The table lists the outward shift of the neighbours and density of states near the Fermi level of 20 point defects in crystals that contain cobalt, calculated with PBE in the unnamed plane-wave code.

```
crystal    crystal structure                                                            defect  mean outward shift of neighbours (Å)  DOS within 0.4 eV of the Fermi level (states/eV per atom)
Co2NiSi6                Immm                               Si-on-Co antisite, cell of 36 atoms                                  0.13                                                      0.256
YScCo4B4              P4/mmm                                      Sc vacancy, cell of 39 atoms                                 -0.02                                                      0.462
Fe4Co3Ni              I4/mmm                                      Ni vacancy, cell of 31 atoms                                 -0.11                                                      0.831
KIn9Co2               P6/mmm                        In vacancy (2-fold site), cell of 23 atoms                                  0.08                                                      0.566
Ti2CoIr               P4/mmm                               Co-on-Ti antisite, cell of 32 atoms                                  0.00                                                      0.825
CoPdO2                  R-3m                                       O vacancy, cell of 27 atoms                                 -0.10                                                      0.433
Fe3CoB2                 Fmm2  Co-on-Fe antisite (next to 4 B, 4 Co and 7 Fe), cell of 36 atoms                                  0.00                                                      0.797
FeCoB2                Pmn2_1                  Co-on-B antisite (site 2 of 2), cell of 32 atoms                                  0.08                                                      0.717
Co3NiSi8                Pmmm                        Co vacancy (site 2 of 2), cell of 23 atoms                                 -0.07                                                      0.263
CoCuSi4                 R-3m                Cu-on-Si antisite (10-fold site), cell of 24 atoms                                 -0.02                                                      0.338
CoSi2               fluorite                                      Si vacancy, cell of 47 atoms                                 -0.12                                                      0.438
CoNiGe2               Pmn2_1                               Ni-on-Co antisite, cell of 32 atoms                                  0.02                                                      0.410
ScTaFeCo                P4mm                               Co-on-Ta antisite, cell of 32 atoms                                  0.03                                                      0.711
TiCoSi                 P-62m                                      Co vacancy, cell of 26 atoms                                  0.00                                                      0.740
Zn5CoO6                   Cm                         O vacancy (site 2 of 6), cell of 35 atoms                                 -0.21                                                      0.117
MnCoNi6               P4/mmm                               Ni-on-Co antisite, cell of 32 atoms                                  0.01                                                      1.217
TiNbCo4                F-43m                                      Nb vacancy, cell of 23 atoms                                 -0.04                                                      1.445
CoNiSi4                 R-3m                               Si-on-Co antisite, cell of 36 atoms                                  0.13                                                      0.281
Ti4Co7Ge6              Im-3m                               Co-on-Ti antisite, cell of 34 atoms                                 -0.04                                                      0.727
Co2Si                   Pnma                        Co vacancy (site 1 of 2), cell of 23 atoms                                 -0.03                                                      0.984
```

Knowing the density of states near the Fermi level of a crystal in this table says little about its outward shift of the neighbours.